We calculated the electron affinity, surface energy and ionisation energy of 12 films with (11-20) faces with PBEsol, running VASP, and the values are set out in the table below.

<table>
<tr><th>crystal</th><th>crystal structure</th><th>film</th><th>electron affinity (eV)</th><th>surface energy (J/m²)</th><th>ionisation energy (eV)</th></tr>
<tr><td>ScAlO3(11-20)</td><td>R3m</td><td>8.0 Å</td><td>2.422</td><td>1.362</td><td>6.38</td></tr>
<tr><td>Be2CdHgS4(11-20)</td><td>P3m1</td><td>3.7 Å</td><td>3.667</td><td>0.167</td><td>6.09</td></tr>
<tr><td>GaIn2N3(11-20)</td><td>P3m1</td><td>3.4 Å</td><td>4.199</td><td>1.176</td><td>5.55</td></tr>
<tr><td>CdHgTeSe(11-20)</td><td>P3m1</td><td>4.5 Å</td><td>3.744</td><td>0.164</td><td>5.51</td></tr>
<tr><td>HgCdTe2(11-20)</td><td>P3m1</td><td>6.9 Å</td><td>3.874</td><td>0.204</td><td>5.30</td></tr>
<tr><td>AlGaIn3As5(11-20)</td><td>R3m</td><td>8.4 Å</td><td>3.984</td><td>0.562</td><td>5.04</td></tr>
<tr><td>Ga3In2As4P(11-20)</td><td>R3m</td><td>8.2 Å</td><td>3.995</td><td>0.606</td><td>5.03</td></tr>
<tr><td>MnHgTeSe(11-20)</td><td>P3m1</td><td>8.8 Å</td><td>4.681</td><td>0.246</td><td>4.80</td></tr>
<tr><td>AlBAsN(11-20)</td><td>R3m</td><td>9.8 Å</td><td>4.076</td><td>1.187</td><td>4.71</td></tr>
<tr><td>NaYSO(11-20)</td><td>P3m1</td><td>6.4 Å</td><td>2.114</td><td>0.469</td><td>4.71</td></tr>
<tr><td>CdPb3Te4(11-20)</td><td>R-3m</td><td>6.7 Å</td><td>4.341</td><td>0.430</td><td>4.65</td></tr>
<tr><td>NaPrS2(11-20)</td><td>R-3m</td><td>6.1 Å</td><td>3.185</td><td>0.853</td><td>3.20</td></tr>
</table>

- Among the crystals of the table, ScAlO3(11-20) had the highest surface energy, at 1.362 J/m², and CdHgTeSe(11-20) the lowest, at 0.164 J/m².
- Across these crystals, the ionisation energy did not follow the surface energy in any recognisable way.
- The 4 crystals that contain mercury had a mean surface energy of 0.195 J/m², the others one of 0.831 J/m².